# Calculated formation energy and band gap of crystals that contain aluminium

The formation energy and band gap shown here for 6 crystals that contain aluminium are calculated values. Quantum ESPRESSO 7.5 was used, with PBEsol as the method. No calculation is needed for the mean atomic mass, which is given by the formula.

```json
[
  {"crystal": "Al2B3N5", "structure": "Cm", "mean atomic mass (u)": 15.6, "formation energy (eV/atom)": -1.13, "band gap (eV)": 2.5},
  {"crystal": "Sc3AlGaBN6", "structure": "Cm", "mean atomic mass (u)": 27.2, "formation energy (eV/atom)": -1.24, "band gap (eV)": 1.9},
  {"crystal": "AlB4As5", "structure": "R3m", "mean atomic mass (u)": 44.5, "formation energy (eV/atom)": 0.02, "band gap (eV)": 0.0},
  {"crystal": "AlIn4N5", "structure": "I4/mmm", "mean atomic mass (u)": 55.6, "formation energy (eV/atom)": -0.06, "band gap (eV)": 0.3},
  {"crystal": "TiTaAl4", "structure": "Amm2", "mean atomic mass (u)": 56.1, "formation energy (eV/atom)": -0.34, "band gap (eV)": 0.0},
  {"crystal": "Al2Ga3InSb6", "structure": "P31m", "mean atomic mass (u)": 92.4, "formation energy (eV/atom)": -0.10, "band gap (eV)": 0.0}
]
```

A mean band gap of 1.6 eV is found for the 3 crystals that contain nitrogen, compared with 0.0 eV for the rest. Crystals with a larger band gap tend to have a lower mean atomic mass. AlIn4N5 and AlB4As5 go against this. Although the band gap of AlIn4N5 (0.3 eV) is larger than that of AlB4As5 (0.0 eV), a higher mean atomic mass is obtained for AlIn4N5: 55.6 u against 44.5 u.